### Computed distance to the site's neighbours, density of states near the Fermi level and change in volume per atom: point defects in crystals that contain phosphorus

Using Quantum ESPRESSO with PBE, we computed distance to the site's neighbours, density of states near the Fermi level and change in volume per atom for 7 point defects in crystals that contain phosphorus. The values follow.

| crystal | crystal structure | defect | mean distance to neighbours (Å) | DOS within 0.4 eV of the Fermi level (states/eV per atom) | change in volume (%) |
|---|---|---|---|---|---|
| AlGa5P2N4 | P3m1 | 8.33% O | 2.127 | 0.087 | 1.37 |
| Al3PN2 | P3m1 | O-doped, cell of 24 atoms | 2.060 | 0.147 | 1.20 |
| Al2PN | R-3m | Ge-doped, cell of 28 atoms | 2.565 | 0.207 | 1.48 |
| Sn4As3P | Pm-3m | Sb-doped, cell of 32 atoms | 2.880 | 0.370 | 0.14 |
| ScRuP | P-62m | 16.7% Hf | 2.822 | 0.410 | 0.15 |
| TaW2MoP4 | Pmm2 | 12.5% Nb | 2.507 | 0.422 | 0.54 |
| Mn2P | P-62m | 16.7% B | 2.289 | 0.833 | −3.03 |

Crystals whose change in volume per atom is larger tend to have a lower density of states near the Fermi level. An exception: TaW2MoP4 with 12.5% Nb has the larger change in volume per atom (0.54 % against 0.14 % for Sb-doped Sn4As3P) but a higher density of states near the Fermi level (0.422 states/eV per atom against 0.370 states/eV per atom). For the 3 entries that contain aluminium, the mean density of states near the Fermi level comes to 0.147 states/eV per atom, compared with 0.509 states/eV per atom for the rest. Mn2P with 16.7% B shows the highest density of states near the Fermi level here (0.833 states/eV per atom), while AlGa5P2N4 with 8.33% O shows the lowest (0.087 states/eV per atom).